Crystals that contain sulfur: density, volume per atom and formation energy

For 9 crystals that contain sulfur, I computed the density, volume per atom and formation energy with UPET at the PET-MAD-S 1.6 level, and the results are collected in the following table. The mean atomic mass is fixed by the formula of each crystal and is therefore not a calculated result.

```
crystal     structure  mean atomic mass (u)  density (g/cm³)  volume per atom (Å³)  formation energy (eV/atom)
BaS         rock salt                    85            4.252                 33.07                     -2.4816
Cs2SI3Br3         R3m                   102            4.383                 38.66                     -0.9853
In2CdS4          Ama2                    67            4.247                 26.27                     -0.7803
Cd3TeSeS         Imm2                    96            5.383                 29.61                     -0.7021
Pb4SeS3          Pmmm                   125            7.587                 27.47                     -0.6967
Cd8Te4Se3S       P3m1                   105            5.527                 31.52                     -0.6533
Cd3TeS2         P-3m1                    88            6.474                 22.61                     -0.5981
Ta2SeS          P-6m2                   118           12.096                 16.23                     -0.5549
Sn3Se2S          Cmcm                    91            5.581                 27.08                     -0.4169
```

Crystals with a higher formation energy mostly have a smaller volume per atom. Compared with In2CdS4, Cd8Te4Se3S has a higher formation energy, -0.6533 eV/atom against -0.7803 eV/atom. Its volume per atom, however, is larger: 31.52 Å³ for Cd8Te4Se3S and 26.27 Å³ for In2CdS4. Sn3Se2S and Cd3TeS2 also depart from the tendency. Although the formation energy of Sn3Se2S is higher, at -0.4169 eV/atom compared with -0.5981 eV/atom for Cd3TeS2, its volume per atom (27.08 Å³) is larger than that of Cd3TeS2 (22.61 Å³). The volume per atom ranges from 16.23 Å³ for Ta2SeS to 38.66 Å³ for Cs2SI3Br3.